# Crystals of three elements: bulk modulus and formation energy

This table covers 13 crystals of three elements. Their bulk modulus and formation energy were calculated in UPET at the PET-OMAD-S level. The mean atomic mass column is taken from the formulas rather than computed.

```
crystal,structure,bulk modulus (GPa),formation energy (eV/atom),mean atomic mass (u)
ZrAl2B6,R-3m,196,-0.337,23.3
ZrTi4N5,R-3m,261,-1.938,35.3
MgMoN2,P3m1,228,-0.665,37.1
Al10WMo,P312,133,-0.185,45.8
MgSiAs2,I-42d,60,-0.284,50.6
TiPdSi2,Pmc2_1,146,-0.558,52.6
Al4SbAs3,Cm,62,-0.334,56.8
Y3Mg2Zn,P-3m1,46,-0.164,63.5
PdPtAs4,P2_1/c,130,-0.435,100.2
InMo3Te3,P6_3/m,37,-0.210,112.2
In4Sb3As,P-43m,43,-0.095,112.4
Cd3SnTe4,I4/mmm,50,-0.281,120.8
In3Au2Sb,R3m,71,-0.174,143.4
```

On the whole, entries whose bulk modulus is higher show a lower formation energy. Compare Al10WMo and MgSiAs2: Al10WMo has the higher bulk modulus, 133 GPa against 60 GPa, yet its formation energy of -0.185 eV/atom is higher than the -0.284 eV/atom found for MgSiAs2. In3Au2Sb is another exception: its bulk modulus of 71 GPa is higher than the 50 GPa of Cd3SnTe4, yet its formation energy of -0.174 eV/atom is higher than the -0.281 eV/atom of Cd3SnTe4. In this set, the bulk modulus is highest for ZrTi4N5 (261 GPa) and lowest for InMo3Te3 (37 GPa). Averaged over the 3 entries that contain indium, the bulk modulus is 50 GPa. For the rest it is 131 GPa.